### Bulk modulus, Poisson's ratio, density and mean nearest-neighbour distance of selected crystals that contain sulfur

For 14 crystals that contain sulfur we give the bulk modulus, Poisson's ratio, density and mean nearest-neighbour distance. All values were computed with PET-OMat-S+D3(BJ) using UPET 0.3.1.

```
crystal             bulk modulus (GPa)  Poisson's ratio  density (g/cm³)  mean nearest-neighbour distance (Å)
ZrSO (P2_13)                       137            0.331             5.01                                2.254
Cd2SeS (P3m1)                       53            0.375             5.18                                2.580
WMoTe2S2 (Cm)                       49            0.262             7.75                                2.503
TaCu3SeS3 (R3m)                     45            0.254             5.64                                2.330
ZrHf2TiS8 (P2/m)                    45            0.233             5.00                                2.493
Bi2TeS2 (R-3m)                      38            0.289             7.23                                2.849
HfSn2SeS5 (Cm)                      37            0.255             5.27                                2.573
ZrSnSe2S2 (Pm)                      37            0.275             5.01                                2.598
Ga4In4Se5S3 (P3m1)                  30            0.267             4.96                                2.526
Al2In4Se3S3 (Cm)                    30            0.265             4.95                                2.545
Al8Te4Se3S (P3m1)                   28            0.248             3.83                                2.536
In8Se5S3 (Pm)                       28            0.274             5.17                                2.594
InPS4 (I-4)                         23            0.277             3.22                                2.127
K8SeS3 (Pm-3m)                      19            0.302             1.99                                3.199
```

At 137 GPa, the bulk modulus of ZrSO is the highest in the table. That of K8SeS3, 19 GPa, is the lowest. The bulk modulus and the density tend to rise together. The tendency does not hold for ZrSO and Bi2TeS2. Although ZrSO has the higher bulk modulus of the two (137 GPa, 38 GPa), its density of 5.01 g/cm³ is lower than the 7.23 g/cm³ of Bi2TeS2. Splitting the table, the 3 crystals that contain zirconium average 73 GPa in bulk modulus, while the others average 35 GPa.

These results say nothing about whether every crystal listed can actually be made. Some of them exist only on paper.